Calculations with VASP at the r2SCAN level furnish the distance to the site's neighbours and change in volume per atom of the 19 point defects in crystals that contain mercury collected in the following table.

| crystal | crystal structure | defect | mean distance to neighbours (Å) | change in volume (%) |
|---|---|---|---|---|
| Hg2SeS | P3m1 | I-doped, cell of 36 atoms | 3.089 | 2.287 |
| Zn2BeHg3S6 | Cm | 16.7% I | 2.999 | 9.824 |
| HgPd | P4/mmm | 10% Au | 2.958 | 1.205 |
| HgSe | zinc blende | Cl-doped, cell of 32 atoms | 2.947 | 1.333 |
| Hg4TeS3 | P-43m | Bi-doped, cell of 32 atoms | 2.777 | 0.578 |
| CdHg2Te2Se | P3m1 | Sb-doped, cell of 24 atoms | 2.736 | 1.073 |
| Zn5HgSe6 | Pm | 8.33% Cl | 2.676 | 2.334 |
| Hg8Te7Se | Pmm2 | 6.25% Al | 2.672 | -0.074 |
| In3Ag3Hg2Te8 | P-4 | Al-doped, cell of 32 atoms | 2.661 | -0.165 |
| Cd2HgTe2Se | P3m1 | 25% As | 2.635 | -4.006 |
| CdHgTeS | Pmm2 | 25% Au, +2% biaxial strain in the (001) plane | 2.624 | -1.929 |
| HgTe | wurtzite | As-doped, cell of 36 atoms | 2.584 | -1.476 |
| Hg5TeS4 | I-4m2 | 12.5% As | 2.555 | 0.833 |
| Zn2HgSeS2 | P3m1 | Au-doped, cell of 36 atoms | 2.545 | -1.497 |
| Cd2HgTe3 | P3m1 | P-doped, cell of 24 atoms | 2.509 | -2.983 |
| Cd2Hg3Te3Se2 | Cm | P-doped, cell of 30 atoms | 2.499 | -1.297 |
| Mg4HgS5 | R3m | P-doped, cell of 30 atoms | 2.461 | -0.033 |
| HgZnTe2 | P6_3mc | 6.25% P | 2.388 | -2.701 |
| HgS | zinc blende | Si-doped, cell of 54 atoms | 2.172 | 0.165 |

The change in volume per atom is largest for Zn2BeHg3S6 with 16.7% I, with 9.824 %, and smallest for Cd2HgTe2Se with 25% As, with -4.006 %. Taken as a whole, the table shows the change in volume per atom increasing with the distance to the site's neighbours, albeit not in every case. Compare Cd2HgTe2Se with 25% As with Si-doped HgS: the distance to the site's neighbours is larger for Cd2HgTe2Se with 25% As (2.635 Å, against 2.172 Å), whereas the change in volume per atom is smaller (-4.006 %, against 0.165 %). Averaged over the 11 crystals that contain tellurium, the change in volume per atom is -1.104 %, compared with 1.952 % for the others.